### Formation energy and bulk modulus across crystals that contain indium

For 10 crystals that contain indium, the formation energy and bulk modulus were calculated with PET-OMat-S+D3(BJ), using UPET 0.3.1. The results are collected in the table that follows.

| crystal | structure | formation energy (eV/atom) | bulk modulus (GPa) |
|---|---|---|---|
| Ga7InTe3Se5 | P3m1 | −0.42 | 28 |
| In2SeS | Pnma | −0.54 | 29 |
| In4SbAs2P | Aem2 | −0.12 | 51 |
| ScAl4Ga2InP8 | Pm | −0.50 | 79 |
| In4B3P7 | Cm | −0.04 | 91 |
| YAlInN3 | P2_1 | −1.07 | 142 |
| InB5N6 | P-62m | −0.77 | 150 |
| YAlInN3 | C2/m | −0.94 | 183 |
| ScInN2 | C2/m | −0.98 | 183 |
| Sc4InN5 | C2/m | −1.67 | 199 |

Of all the entries, Sc4InN5 shows the highest bulk modulus and Ga7InTe3Se5 the lowest: 199 GPa against 28 GPa. A higher formation energy usually goes along with a lower bulk modulus, although the pattern is not strict. One departure from the rule concerns In4B3P7 and In2SeS. Although In4B3P7 has the higher formation energy (−0.04 eV/atom, compared with −0.54 eV/atom), its bulk modulus of 91 GPa is higher than the 29 GPa of In2SeS.